Here we look at 10 crystals that contain nitrogen. For each one, the elastic constant C33, elastic constant C11 and band gap were calculated with PBEsol, using VASP.

| crystal | C33 (GPa) | C11 (GPa) | band gap (eV) |
|---|---|---|---|
| NbMoN2 (P4/mmm) | 711 | 501 | 0.00 |
| Nb2CN (P4/mmm) | 703 | 565 | 0.00 |
| Hf2TiN3 (I4/mmm) | 582 | 528 | 0.00 |
| Zr3Ge3N8 (R-3m) | 372 | 318 | 1.14 |
| Sc2GaN3 (I4/mmm) | 366 | 418 | 0.32 |
| ScGaN2 (P4/mmm) | 343 | 429 | 0.00 |
| Al3GaIn2N6 (P3m1) | 336 | 287 | 0.74 |
| YGa2InN4 (P-42m) | 209 | 184 | 0.87 |
| Y2AlInN4 (P3m1) | 156 | 189 | 1.14 |
| Al3As2N (I-4m2) | 110 | 179 | 0.22 |

- The band gap and the elastic constant C11 tend to move in opposite directions in this table, although not without exception.
- Compared with Al3As2N, Zr3Ge3N8 has the larger band gap (1.14 eV against 0.22 eV), yet its elastic constant C11 of 318 GPa is higher than the 179 GPa of Al3As2N.
- If we pick out the 3 crystals that contain indium, their average band gap is 0.92 eV. For the others, it is 0.24 eV.